## Results for crystals that contain molybdenum, maximum zone-centre phonon frequency without LO shift, density and Debye temperature

Below are the maximum zone-centre phonon frequency without LO shift, density and Debye temperature for 7 crystals that contain molybdenum, calculated with PET-OMat-S as implemented in UPET. The mean atomic mass is included for reference and follows from the formula, not from any calculation.

| crystal | structure | mean atomic mass (u) | max. phonon at Γ, no LO shift (cm⁻¹) | density (g/cm³) | elastic Debye temperature (K) |
|---|---|---|---|---|---|
| Ti3MoN4 | Cmmm | 36.95 | 576.7 | 6.3 | 703.38 |
| LiNbMoO6 | R3 | 32.42 | 906.2 | 4.4 | 358.92 |
| W2MoSi6 | Immm | 70.24 | 447.4 | 8.5 | 594.51 |
| RuMo | P4/mmm | 98.51 | 197.8 | 11.0 | 414.89 |
| WMoSi3Ge | Amm2 | 72.78 | 398.4 | 8.6 | 564.23 |
| NiPt4Mo2Si5 | Pm | 97.61 | 403.8 | 10.9 | 345.86 |
| NbAl3Mo4 | P4/mmm | 69.71 | 352.6 | 7.3 | 404.01 |

There is no obvious connection between the mean atomic mass and the Debye temperature across these crystals. Looking at the Debye temperature, the extremes are Ti3MoN4 at 703.38 K and NiPt4Mo2Si5 at 345.86 K.